None of the numbers below were measured. The distance to the site's neighbours and change in volume per atom of these 14 point defects in crystals that contain indium were calculated with PBE in VASP 6.6.1.

| crystal | crystal structure | defect | mean distance to neighbours (Å) | change in volume (%) |
|---|---|---|---|---|
| In4Sb3As | P-43m | Se-doped, cell of 32 atoms | 2.86 | 1.06 |
| InAgO2 | P6_3/mmc | Ge-doped, cell of 32 atoms | 2.00 | -1.69 |
| YScInN3 | P-3m1 | 5.56% C | 2.38 | 0.59 |
| In3AsPN | P3m1 | 16.7% Sn | 2.62 | 1.84 |
| In4SbAsP2 | R3m | Ge-doped, cell of 32 atoms | 2.60 | -0.56 |
| InAg3 | P-6m2 | 3.7% Au | 3.02 | -0.30 |
| LuInAu2 | Heusler | 25% Sc | 2.94 | -1.42 |
| Ca2InN | Cmcm | 25% C | 2.52 | 2.18 |
| Y2Sc2InN5 | I4/mmm | 20% C | 2.38 | 2.21 |
| Al3Ga2InSb6 | P3m1 | Hg-doped, cell of 36 atoms | 2.81 | 0.44 |
| InAg | WC type | Cu-doped, cell of 36 atoms | 3.13 | 0.98 |
| GaIn2As2P | P3m1 | Pb-doped, cell of 24 atoms | 2.73 | 1.92 |
| Ga3InSb4 | Amm2 | 12.5% Sn | 2.71 | -0.08 |
| Sc3In2N5 | C2/m | Pb-doped, cell of 30 atoms | 2.42 | 2.84 |

No crystal in the table exceeds the change in volume per atom of Pb-doped Sc3In2N5, at 2.84 %, and none falls below that of Ge-doped InAgO2, at -1.69 %. In this table, distance to the site's neighbours and change in volume per atom show no clear connection. Among the 5 crystals that contain nitrogen, the mean change in volume per atom is 1.93 %. The remaining crystals average 0.04 %.